### Exercise: density, formation energy and volume per atom for a set of crystals of four elements

We begin with a table of 20 crystals of four elements, giving the density, formation energy and volume per atom of each as calculated with LDA in the unnamed program.

```
crystal,structure,density (g/cm³),formation energy (eV/atom),volume per atom (Å³)
ScGaTeSe2,R3m,5.81,-0.8658,22.892
InAg4Sn2Sb,I4/mmm,8.54,0.1529,22.009
Re3MoTe4S4,R3m,8.66,-0.5565,20.657
SrTiNiAs2,I-4m2,6.04,-0.9428,18.903
La2Ti3AuSi4,P-4m2,6.50,-0.7299,18.672
TaMo2SnS8,P-6m2,5.68,-0.8381,18.231
InBiSO2,I4mm,8.08,-1.1674,15.938
Cu2Ag2PCl,P4mm,7.19,0.0278,15.757
Zn5CdS3O3,P3m1,5.20,-1.1049,15.514
PtIr4RuSi6,I-42m,11.19,-0.3495,15.250
Nb2Si3Sn2C3,R3m,6.02,0.3715,14.998
Nb3Co2NiSi3,P3m1,6.89,-0.4085,14.438
HfSnPb2O6,C2/m,10.14,-2.2659,13.230
SiGeN2O,P2_1,3.81,-1.3851,12.613
SrSc2SnO6,R32,5.29,-3.0364,12.305
RbVFeO6,Imma,4.34,-1.8275,12.260
In2CdSiO6,P-6m2,6.33,-1.8048,12.220
Al2CdSnO6,P-6m2,5.36,-1.8989,11.815
Li2VBiO6,P4/m,5.69,-1.7915,10.796
LuAl2BiO6,P4/mmm,8.98,-2.9297,9.873
```

Looking down the volume per atom column, the values run from 9.873 Å³ for LuAl2BiO6 up to 22.892 Å³ for ScGaTeSe2. As a general tendency, where the formation energy is higher, the volume per atom is larger too. This does not hold for every pair. Although the formation energy of Nb2Si3Sn2C3 (0.3715 eV/atom) is higher than that of ScGaTeSe2 (-0.8658 eV/atom), the volume per atom of Nb2Si3Sn2C3 is smaller: 14.998 Å³ against 22.892 Å³. If we group together the 10 crystals that contain oxygen, their volumes per atom average 12.656 Å³. The other crystals average 18.181 Å³.